### Computed mean nearest-neighbour distance and basal-plane lattice thermal conductivity at 300 K for a set of crystals of space group I4_1/a that contain oxygen

The table below lists the mean nearest-neighbour distance and basal-plane lattice thermal conductivity at 300 K of 6 crystals of space group I4_1/a that contain oxygen, all calculated with r2SCAN in the unnamed code.

| crystal | mean nearest-neighbour distance (Å) | basal-plane lattice thermal conductivity at 300 K (W/(m K)) |
|---|---|---|
| ScVO4 | 1.8040 | 6.1 |
| TiGeO4 | 1.8065 | 6.5 |
| LuVO4 | 1.8199 | 6.6 |
| YVO4 | 1.8272 | 7.9 |
| HfGeO4 | 1.8306 | 14.0 |
| ZrGeO4 | 1.8329 | 15.2 |

The mean nearest-neighbour distance and the basal-plane lattice thermal conductivity at 300 K put these crystals in the same order: the ranking by one is identical to the ranking by the other. At one end of the range is ZrGeO4, whose mean nearest-neighbour distance is largest in the table at 1.8329 Å, and at the other end is ScVO4, whose mean nearest-neighbour distance is smallest, at 1.8040 Å. Compare TiGeO4 1.8065 Å, ZrGeO4 1.8329 Å, HfGeO4 1.8306 Å. These crystals differ in one element only, taken from successive periods of the same group, yet the mean nearest-neighbour distance does not move steadily one way.